Table of density of states near the Fermi level and net spin moment per atom for crystals that contain cobalt

This table holds 8 crystals that contain cobalt. Each row gives the density of states near the Fermi level and net spin moment per atom, calculated with PBE in the unnamed plane-wave code.

| crystal | DOS within 0.2 eV of the Fermi level (states/eV per atom) | net moment per atom (μB) |
|---|---|---|
| CoRe2Si (F-43m) | 0.62 | 0.5 |
| Co3W (P6_3/mmc) | 0.65 | 0.2 |
| CrCoSi2 (P2_1) | 0.73 | 0.2 |
| FeCo2Pd (P4mm) | 0.85 | 1.6 |
| Mn3Co3Pt2 (P4mm) | 0.95 | 2.1 |
| Mn2FeCo (F-43m) | 1.02 | 1.7 |
| Fe7CoN2 (P4/mmm) | 1.03 | 1.9 |
| Fe3Co2Ni (P4/mmm) | 1.06 | 2.1 |

The 4 crystals that contain iron have a mean net spin moment per atom of 1.8 μB. The others have a mean of 0.8 μB. The table shows a trend. The net spin moment per atom is usually larger in crystals whose density of states near the Fermi level is higher. An exception is CrCoSi2 against CoRe2Si. Its density of states near the Fermi level is higher (0.73 states/eV per atom against 0.62 states/eV per atom), yet its net spin moment per atom is smaller (0.2 μB against 0.5 μB).